### A look at surface energy, ionisation energy and minimum direct gap across films with (11-20) faces that contain chlorine

So what's in the table: 13 films with (11-20) faces that contain chlorine, with surface energy, ionisation energy and minimum direct gap for each, worked out using r2SCAN in GPAW.

| crystal | crystal structure | film | surface energy (J/m²) | ionisation energy (eV) | minimum direct gap (eV) |
|---|---|---|---|---|---|
| CsGeCl3(11-20) | R3m | 11.6 Å | 0.08 | 5.91 | 3.1 |
| Li2HCl(11-20) | R-3m | 15.0 Å | 0.29 | 5.77 | 4.4 |
| CsClO3(11-20) | R3m | 12.7 Å | 0.18 | 6.56 | 5.8 |
| KClO3(11-20) | R3m | 11.4 Å | 0.18 | 6.76 | 5.7 |
| MgCdAsCl(11-20) | P3m1 | 6.6 Å | 0.33 | 5.23 | 1.0 |
| Mg2PCl(11-20) | P-6m2 | 13.4 Å | 0.33 | 5.07 | 2.0 |
| Cd2PCl(11-20) | P3m1 | 8.6 Å | 0.23 | 5.48 | 1.2 |
| Ba2PCl(11-20) | R-3m | 9.2 Å | 0.62 | 3.02 | 1.5 |
| YH2Cl(11-20) | P6/mmm | 7.6 Å | 0.53 | 5.47 | 2.3 |
| PbClF(11-20) | P6_3/mmc | 4.3 Å | 0.24 | 7.17 | 4.5 |
| YTeCl(11-20) | P6_3mc | 6.4 Å | 0.55 | 5.16 | 1.9 |
| Ba2TlPCl2(11-20) | P-6m2 | 6.7 Å | 0.44 | 2.72 | 0.3 |
| Cs3BrCl2(11-20) | P-3m1 | 9.9 Å | 0.20 | 5.50 | 4.6 |

There's a general trend here: the higher the ionisation energy, the larger the minimum direct gap, more or less. Cd2PCl(11-20) and Mg2PCl(11-20) don't follow the trend. The ionisation energy of Cd2PCl(11-20) is 5.48 eV, that of Mg2PCl(11-20) 5.07 eV, yet Cd2PCl(11-20) has the smaller minimum direct gap: 1.2 eV against 2.0 eV. CsGeCl3(11-20) and Cs3BrCl2(11-20) don't follow it either: CsGeCl3(11-20) has the higher ionisation energy, 5.91 eV to 5.50 eV for Cs3BrCl2(11-20), but a minimum direct gap of 3.1 eV, which is smaller than the 4.6 eV of Cs3BrCl2(11-20). Cd2PCl(11-20) and Cs3BrCl2(11-20) have nearly the same ionisation energy, 5.48 eV and 5.50 eV, but their minimum direct gap differs clearly: 1.2 eV against 4.6 eV. The 4 crystals that contain phosphorus have a mean ionisation energy of 4.07 eV, the rest 5.95 eV.